### Computed elastic constant C11, maximum zone-centre phonon frequency without LO shift and minimum optical phonon frequency of crystals that contain scandium

The table lists the elastic constant C11, maximum zone-centre phonon frequency without LO shift and minimum optical phonon frequency of 14 crystals that contain scandium, calculated with MACE-MPA-0+D3(BJ) in MACE 0.3.16.

```
crystal	C11 (GPa)	max. phonon at Γ, no LO shift (cm⁻¹)	min. optical phonon at Γ (cm⁻¹)
YSc4N5 (R-3m)	395.8	647.52	118
ScTaO4 (I-4m2)	358.1	651.23	101
Y2Sc2AlN5 (R-3m)	355.7	644.19	93
ScAlO3 (P6_3/mmc)	325.8	772.56	134
ScGaO3 (P3m1)	283.8	678.42	96
Lu2ScAlO6 (P-6m2)	261.7	805.51	74
Sc2TaNbO8 (I-4)	180.4	776.87	23
LaScO3 (P3m1)	157.1	566.01	123
Sc2Se3 (R-3m)	101.1	288.70	66
Sc2TeSe2 (R3m)	87.0	265.38	63
ScGaIn2As4 (P3m1)	79.4	250.79	27
Sc2Te2Se (R3m)	77.3	247.35	58
ScSb3Te5S (R3m)	66.4	230.21	25
Cs2ScCoBr6 (P-3m1)	24.9	230.82	28
```

Of all entries, the highest elastic constant C11 belongs to YSc4N5 (395.8 GPa) and the lowest elastic constant C11 to Cs2ScCoBr6 (24.9 GPa). A higher maximum zone-centre phonon frequency without LO shift tends to go with a higher elastic constant C11, although not in every case. Lu2ScAlO6 has a higher maximum zone-centre phonon frequency without LO shift than YSc4N5 (805.51 cm⁻¹ against 647.52 cm⁻¹), yet its elastic constant C11 is lower, at 261.7 GPa against 395.8 GPa. Sc2TaNbO8 is a further exception when compared with Y2Sc2AlN5. Its maximum zone-centre phonon frequency without LO shift is higher, 776.87 cm⁻¹ versus 644.19 cm⁻¹, but its elastic constant C11 is lower, 180.4 GPa versus 355.7 GPa. A mean elastic constant C11 of 76.9 GPa applies to the 3 crystals that contain tellurium, while the rest average 229.4 GPa.